# Results for crystals that contain rhenium: formation energy, product of resistivity and mean free path and minimum optical phonon frequency

The formation energy, product of resistivity and mean free path and minimum optical phonon frequency of 11 crystals that contain rhenium were computed with PBEsol. VASP 6.6.1 was used for all runs, and the table shows the results.

```
crystal,formation energy (eV/atom),resistivity × mean free path (×10⁻¹⁶ Ω m²),min. optical phonon at Γ (cm⁻¹)
AlRe2 (I4/mmm),-0.26,11.90,207
ReB2 (P6_3/mmc),-0.45,10.86,152
ReP2 (P6_3/mmc),0.16,10.86,104
Fe2ReSi (Heusler),-0.12,10.30,178
TiTaRe2 (P4mm),-0.21,9.94,114
Ta2Re3 (R-3m),-0.17,8.50,139
Pt3Re (I4/mmm),-0.06,7.96,119
AgRe2 (Fmmm),0.47,6.96,-64
ReC2 (P6_3/mmc),1.36,6.92,-65
NbRe2 (CdI2 type),-0.02,5.52,106
NiPt2Re (P4/mmm),0.11,5.07,97
```

Of all crystals in the table, AlRe2 has the largest product of resistivity and mean free path and NiPt2Re the smallest. As a tendency, the minimum optical phonon frequency is higher in crystals whose product of resistivity and mean free path is larger. ReP2 and Ta2Re3 break the tendency. With 10.86 ×10⁻¹⁶ Ω m², ReP2 has a larger product of resistivity and mean free path than Ta2Re3, which has 8.50 ×10⁻¹⁶ Ω m². Yet the minimum optical phonon frequency of ReP2, 104 cm⁻¹, is lower than that of Ta2Re3, 139 cm⁻¹. Likewise, AgRe2 and NbRe2 run against the tendency. For AgRe2, the product of resistivity and mean free path is 6.96 ×10⁻¹⁶ Ω m² and the minimum optical phonon frequency is -64 cm⁻¹. For NbRe2, the values are 5.52 ×10⁻¹⁶ Ω m² and 106 cm⁻¹. So AgRe2 has the larger product of resistivity and mean free path but the lower minimum optical phonon frequency.

Some phonon frequencies in the table may be negative. These are imaginary frequencies, and they mean the structure is not stable in this form.